We calculated longitudinal speed of sound and formation energy for 12 crystals that contain cobalt. All values come from MACE-MPA-0 calculations carried out in MACE 0.3.16.

| crystal | structure | longitudinal speed of sound (km/s) | formation energy (eV/atom) |
|---|---|---|---|
| CoNi4Si10 | C2/m | 7.3 | -0.39 |
| CoRh | NiAs type | 6.0 | 0.06 |
| Fe2CoPd | Pmmm | 4.8 | 0.02 |
| AlCoCu | I4mm | 5.8 | -0.21 |
| Ti3Co3SiGe2 | P-62m | 6.4 | -0.68 |
| CoNi2Ru2Si10 | R3m | 6.1 | -0.37 |
| ScCo4Si | P-6m2 | 6.1 | -0.35 |
| CoNi2Pt | C2/m | 5.3 | -0.03 |
| Co5NiIr2 | C2/m | 5.7 | 0.04 |
| CoW7 | Im-3m | 5.1 | 0.12 |
| FeCoW4B4 | C2/m | 6.8 | -0.46 |
| TiNbCo4 | F-43m | 6.0 | -0.23 |

Among these crystals, CoNi4Si10 has the highest longitudinal speed of sound, 7.3 km/s, and Fe2CoPd has the lowest, 4.8 km/s. In most pairs of crystals, the one with the higher formation energy has the lower longitudinal speed of sound. The tendency does not hold for CoRh and CoNi2Pt. Although the formation energy of CoRh is higher (0.06 eV/atom compared with -0.03 eV/atom), its longitudinal speed of sound of 6.0 km/s is higher than the 5.3 km/s of CoNi2Pt.